The table below lists the maximum shift of a host atom and defect formation energy of 7 arsenic interstitials, all calculated with PBE in the unnamed code.

```json
[
  {"crystal": "Tl3AsSe3", "crystal structure": "R3m", "defect": "As interstitial, cell of 29 atoms", "max. shift of a host atom (Å)": 1.23, "defect formation energy (eV)": 1.2},
  {"crystal": "Al2BiAs", "crystal structure": "P3m1", "defect": "As interstitial, cell of 37 atoms", "max. shift of a host atom (Å)": 1.39, "defect formation energy (eV)": 1.3},
  {"crystal": "Al5GaAs6", "crystal structure": "C2/m", "defect": "As interstitial, cell of 37 atoms", "max. shift of a host atom (Å)": 1.98, "defect formation energy (eV)": 1.5},
  {"crystal": "RbZn4As3", "crystal structure": "P4/mmm", "defect": "As interstitial, cell of 33 atoms", "max. shift of a host atom (Å)": 1.12, "defect formation energy (eV)": 1.6},
  {"crystal": "CuAsS", "crystal structure": "Pnma", "defect": "As interstitial, cell of 25 atoms", "max. shift of a host atom (Å)": 0.80, "defect formation energy (eV)": 2.0},
  {"crystal": "GaIn2SbAs2", "crystal structure": "P3m1", "defect": "As interstitial, cell of 37 atoms", "max. shift of a host atom (Å)": 1.00, "defect formation energy (eV)": 2.2},
  {"crystal": "AlInAsP", "crystal structure": "R3m", "defect": "As interstitial, cell of 33 atoms", "max. shift of a host atom (Å)": 0.69, "defect formation energy (eV)": 2.8}
]
```

Crystals with a higher defect formation energy mostly have a smaller maximum shift of a host atom, though not in every case. The As interstitial in Al5GaAs6 doesn't fit that tendency. Its defect formation energy is higher than that of the As interstitial in Tl3AsSe3 (1.5 eV against 1.2 eV), yet its maximum shift of a host atom is larger (1.98 Å against 1.23 Å). At the top end for maximum shift of a host atom is the As interstitial in Al5GaAs6 with 1.98 Å. At the bottom is the As interstitial in AlInAsP with 0.69 Å. For the defect energies, the atoms are taken from or given to the pure elements, and the defects carry no charge.